Densities of states near the Fermi level across crystals of space group I4/mmm

Let's look at 17 crystals of space group I4/mmm. We use Elk 10.4.9 with LDA to calculate their densities of states near the Fermi level, and the table sums them up. Before these calculations, we relax the crystal structures with a different method, PBEsol. Unlike the other columns, the mean atomic mass follows from the formula rather than from the calculations.

\begin{tabular}{lrr}
\hline
crystal & mean atomic mass (u) & DOS within 0.2 eV of the Fermi level (states/eV per atom) \\
\hline
AlAu2 & 140 & 0.24 \\
Sn & 119 & 0.53 \\
ZrCd2 & 105 & 0.63 \\
LaNi2Sn2 & 99 & 0.76 \\
TaGa3 & 98 & 0.21 \\
Ta2NbC3 & 82 & 0.28 \\
LaNi2Ge2 & 80 & 0.79 \\
BaMn2As2 & 79 & 0.37 \\
NbGa3 & 76 & 0.16 \\
AlTc2 & 74 & 0.54 \\
TiGa3 & 64 & 0.36 \\
LaNi2Si2 & 62 & 0.79 \\
NiCu3 & 62 & 0.44 \\
HfH2 & 60 & 0.17 \\
Al3Mo & 44 & 0.77 \\
TiAl3 & 32 & 0.44 \\
TiH2 & 17 & 0.38 \\
\hline
\end{tabular}

We find no clear link between mean atomic mass and density of states near the Fermi level across this table. Group the 3 crystals that contain lanthanum together, and their mean density of states near the Fermi level comes to 0.78 states/eV per atom. The rest come to 0.39 states/eV per atom. The mean atomic mass doesn't separate LaNi2Sn2 from TaGa3 (99 u against 98 u), but the density of states near the Fermi level does: 0.76 states/eV per atom against 0.21 states/eV per atom.